**Crystals of space group I-4 that contain nitrogen and their band gaps**

This page gathers band gaps for 13 crystals of space group I-4 that contain nitrogen. None of these numbers are measured. They come from LDA calculations run in GPAW. The mean atomic mass in the table is not a calculated result. It follows directly from the formula.

| crystal | band gap (eV) | mean atomic mass (u) |
|---|---|---|
| Si5SnN8 | 3.434 | 27 |
| HfSi5N8 | 3.379 | 31 |
| ZrSi5N8 | 3.328 | 25 |
| TiSi5N8 | 2.729 | 21 |
| Na2SbPN4 | 2.543 | 32 |
| SiGe5N8 | 2.516 | 36 |
| Al2GaInN4 | 2.248 | 37 |
| YAl2InN4 | 1.957 | 39 |
| HfGe5N8 | 1.681 | 47 |
| Ge5SnN8 | 1.582 | 42 |
| MgSi2GeN4 | 0.000 | 26 |
| MgGeSn2N4 | 0.000 | 49 |
| MgGePb2N4 | 0.000 | 71 |

Crystals with a larger band gap tend to have a lower mean atomic mass, though not in every case. The tendency does not hold for Al2GaInN4 and MgSi2GeN4. The band gap of Al2GaInN4 is 2.248 eV and that of MgSi2GeN4 is 0.000 eV, but the mean atomic mass of Al2GaInN4 (37 u) is higher than that of MgSi2GeN4 (26 u). Taking only the 3 crystals that contain magnesium, the mean band gap comes to 0.000 eV. The rest of the table gives 2.540 eV. Here is a clean group trend in band gap, increasing at every step: TiSi5N8 2.729 eV, ZrSi5N8 3.328 eV, HfSi5N8 3.379 eV.